### Data for crystals that contain indium: calculated formation energy and transverse speed of sound

We calculated the formation energy and transverse speed of sound of 14 crystals that contain indium with MACE-MPA-0+D3(BJ). The calculations were run in MACE, and the results are collected in the table below.

\begin{tabular}{lrrr}
\hline
crystal & structure & formation energy (eV/atom) & transverse speed of sound (km/s) \\
\hline
Ga2InCuO4 & P-6m2 & -1.5509 & 3.07 \\
Y2AlInN4 & R3m & -1.1002 & 3.80 \\
Al2In2As3P & Pmm2 & -0.3076 & 2.48 \\
AlGa5In2O12 & P1 & -2.1337 & 3.26 \\
In4Sb3P & P-43m & -0.0580 & 1.78 \\
AlInO3 & R3c & -2.4838 & 3.96 \\
In5SbAs2P2 & I-4m2 & -0.1380 & 2.01 \\
AlGaInAs3 & P3m1 & -0.2838 & 2.36 \\
AlIn3O6 & Cm & -2.0486 & 2.80 \\
In3Sb3Te5SeS3 & Cm & -0.3104 & 1.47 \\
GaInCu2O4 & P2/m & -1.3525 & 2.70 \\
Y2ScInN4 & P2/m & -1.4116 & 4.40 \\
Al5Ga3In2N10 & Pm & -0.6597 & 4.65 \\
InP & zinc blende & -0.1770 & 2.46 \\
\hline
\end{tabular}

The formation energy and the transverse speed of sound tend to run in opposite directions here. Where the formation energy is higher, the transverse speed of sound is mostly lower. Al5Ga3In2N10 and AlIn3O6 show an exception. The formation energy is higher for Al5Ga3In2N10 (−0.6597 eV/atom, against −2.0486 eV/atom for AlIn3O6), yet the transverse speed of sound of Al5Ga3In2N10 is higher: 4.65 km/s against 2.80 km/s. The same departure from the tendency also appears for Y2ScInN4 and AlGa5In2O12: the formation energy of Y2ScInN4 is higher (−1.4116 eV/atom versus −2.1337 eV/atom), but its transverse speed of sound is higher, at 4.40 km/s compared with 3.26 km/s. For the 5 crystals that contain oxygen, the mean formation energy comes to −1.9139 eV/atom. The remaining crystals give a mean of −0.4940 eV/atom.